**Calculated density, band gap and mean nearest-neighbour distance for crystals that contain oxygen**

Each row gives density, band gap and mean nearest-neighbour distance for one of 17 crystals that contain oxygen. The numbers were calculated with vdW-DF-cx, using SIESTA.

| crystal | density (g/cm³) | band gap (eV) | mean nearest-neighbour distance (Å) |
|---|---|---|---|
| Mg2Cd3O5 (I-4m2) | 5.3 | 0.5 | 2.0995 |
| SnO (Pbcm) | 6.3 | 1.6 | 2.1888 |
| Sr2HfSnO6 (C2/m) | 6.9 | 3.8 | 2.1579 |
| LiNbO3 (R-3c) | 4.6 | 2.4 | 1.9902 |
| HfCd2SnO6 (C2/m) | 8.1 | 1.7 | 2.0992 |
| KScRu2O6 (P4/mmm) | 5.5 | 0.0 | 2.0686 |
| MgCuO2 (P4/mmm) | 4.9 | 0.0 | 2.0067 |
| Ba2LaNbO6 (C2/m) | 6.2 | 3.1 | 2.1804 |
| Cu2O (Pn-3m) | 6.2 | 0.5 | 1.8438 |
| CoPdO2 (R-3m) | 8.0 | 0.0 | 1.9199 |
| La2PdO4 (I4/mmm) | 7.3 | 0.0 | 2.1263 |
| La2CuO4 (I4/mmm) | 7.2 | 0.0 | 2.1445 |
| NbAlO4 (P2_12_12) | 5.0 | 2.1 | 1.9253 |
| WO3 (ReO3 type) | 6.9 | 0.4 | 1.9089 |
| HfTiO4 (Pnc2) | 7.2 | 3.2 | 1.9136 |
| AlCuO2 (P4/mmm) | 4.8 | 0.0 | 1.9675 |
| Sr2TiSnO6 (P4/mmm) | 5.7 | 2.6 | 2.1345 |

Compare CoPdO2 and HfTiO4. The mean nearest-neighbour distance is almost equal (1.9199 Å and 1.9136 Å). The band gap is clearly different (0.0 eV and 3.2 eV). The band gap does not follow the mean nearest-neighbour distance in any obvious way.